Below are calculated surface energy and ionisation energy for 14 films with (10-10) faces. The method throughout is LDA, and the code is VASP.

```json
[
  {"crystal": "GaInO3(10-10)", "crystal structure": "P6_3/mmc", "film": "8.6 Å", "surface energy (J/m²)": 1.197, "ionisation energy (eV)": 6.41},
  {"crystal": "GeS2(10-10)", "crystal structure": "P3_221", "film": "11.5 Å", "surface energy (J/m²)": 0.074, "ionisation energy (eV)": 6.31},
  {"crystal": "MgTe(10-10)", "crystal structure": "wurtzite", "film": "15.8 Å", "surface energy (J/m²)": 0.392, "ionisation energy (eV)": 6.01},
  {"crystal": "MgSn2Br6(10-10)", "crystal structure": "P-31m", "film": "18.2 Å", "surface energy (J/m²)": 0.246, "ionisation energy (eV)": 5.95},
  {"crystal": "CdO(10-10)", "crystal structure": "wurtzite", "film": "9.3 Å", "surface energy (J/m²)": 0.975, "ionisation energy (eV)": 5.93},
  {"crystal": "AlN(10-10)", "crystal structure": "wurtzite", "film": "21.4 Å", "surface energy (J/m²)": 2.494, "ionisation energy (eV)": 5.89},
  {"crystal": "AlP(10-10)", "crystal structure": "wurtzite", "film": "16.6 Å", "surface energy (J/m²)": 0.951, "ionisation energy (eV)": 5.82},
  {"crystal": "AlAs(10-10)", "crystal structure": "wurtzite", "film": "13.8 Å", "surface energy (J/m²)": 0.791, "ionisation energy (eV)": 5.51},
  {"crystal": "K2BrCl(10-10)", "crystal structure": "R-3m", "film": "6.4 Å", "surface energy (J/m²)": 0.361, "ionisation energy (eV)": 5.43},
  {"crystal": "CdTe(10-10)", "crystal structure": "wurtzite", "film": "7.9 Å", "surface energy (J/m²)": 0.307, "ionisation energy (eV)": 5.41},
  {"crystal": "RbFeMo2O8(10-10)", "crystal structure": "P-3m1", "film": "9.7 Å", "surface energy (J/m²)": 1.806, "ionisation energy (eV)": 5.30},
  {"crystal": "ZnS(10-10)", "crystal structure": "P6_3mc", "film": "10.8 Å", "surface energy (J/m²)": 1.016, "ionisation energy (eV)": 5.28},
  {"crystal": "B6AsP2N3(10-10)", "crystal structure": "P31m", "film": "8.7 Å", "surface energy (J/m²)": 0.017, "ionisation energy (eV)": 4.69},
  {"crystal": "InSb(10-10)", "crystal structure": "wurtzite", "film": "15.7 Å", "surface energy (J/m²)": 0.447, "ionisation energy (eV)": 4.67}
]
```

No crystal in the table has an ionisation energy above that of GaInO3(10-10) (6.41 eV) or below that of InSb(10-10) (4.67 eV). We see no clear connection between the surface energy and the ionisation energy in these crystals.